The table below lists the Young's modulus, lattice parameter a and maximum zone-centre phonon frequency without LO shift of 15 crystals with the half-Heusler structure, calculated with r2SCAN in VASP 6.6.1.

```
crystal  Young's modulus (GPa)  a (Å)  max. phonon at Γ, no LO shift (cm⁻¹)
HfNF                       254   5.12                                 558.2
PtIrSi                     265   5.64                                 367.4
NbCoSi                     297   5.60                                 335.7
ScNiP                      192   5.66                                 314.1
VFeSb                      183   5.75                                 280.9
TaFeSb                     251   5.92                                 274.5
NbFeSb                     229   5.92                                 266.1
ZrCoAs                     227   5.80                                 252.7
LuNiP                      144   5.83                                 246.2
ScNiSb                     181   6.08                                 243.7
ZrPtGe                     175   6.17                                 212.0
LuNiSb                     170   6.23                                 189.4
LuNiBi                     146   6.36                                 176.6
CuPtSb                      25   6.09                                 174.8
YPdBi                      107   6.69                                 158.4
```

With 297 GPa, the Young's modulus of NbCoSi is the highest in the table. That of CuPtSb, 25 GPa, is the lowest. For most pairs of crystals, the one with the higher maximum zone-centre phonon frequency without LO shift also has the higher Young's modulus. One counterexample is HfNF, whose maximum zone-centre phonon frequency without LO shift of 558.2 cm⁻¹ is higher than that of NbCoSi (335.7 cm⁻¹). Its Young's modulus of 254 GPa is nevertheless lower than the 297 GPa found for NbCoSi. When one element is exchanged for the next member further down its group, as in VFeSb 183 GPa, NbFeSb 229 GPa, TaFeSb 251 GPa, the Young's modulus grows each time.